# Calculated formation energy, density and minimum optical phonon frequency of crystals that contain copper

Calculations with PET-MAD-S 1.6 in UPET 0.3.1 were carried out for 11 crystals that contain copper, and the resulting formation energy, density and minimum optical phonon frequency are collected below.

| crystal | structure | formation energy (eV/atom) | density (g/cm³) | min. optical phonon at Γ (cm⁻¹) |
|---|---|---|---|---|
| CuAgPdGe | F-43m | -0.007 | 9.9 | 109.4 |
| Cu2Ru | CdI2 type | 0.209 | 10.2 | 99.7 |
| GaCuAu2 | Heusler | -0.086 | 14.4 | 78.8 |
| GaCuS2 | P3m1 | -0.630 | 4.3 | 67.1 |
| ScAlCu2SeS3 | P1 | -1.121 | 3.8 | 61.0 |
| Cu3Ag2PdSn2 | Pm | -0.014 | 9.8 | 54.5 |
| InCuTe2 | I-42d | -0.372 | 5.9 | 52.5 |
| InCuTe2 | C2/m | -0.182 | 7.3 | 39.2 |
| CuAgSn8 | C222 | 0.143 | 7.5 | 27.1 |
| CuInS2 | C2/m | -0.493 | 5.7 | 21.9 |
| Lu4Cu4Se7S | Imm2 | -1.164 | 6.4 | -28.6 |

On the whole, the density is higher where the formation energy is higher, although the tendency is not strict. An exception is seen for CuAgSn8 and GaCuAu2: CuAgSn8 has the higher formation energy of the two (0.143 eV/atom against -0.086 eV/atom), yet its density is lower (7.5 g/cm³ against 14.4 g/cm³). For GaCuAu2, a density of 14.4 g/cm³ is obtained, the highest in the table. The lowest, 3.8 g/cm³, is obtained for ScAlCu2SeS3. The phonon frequencies are tabulated with imaginary values shown as negative. Any such value implies that the structure, in this form, is not stable.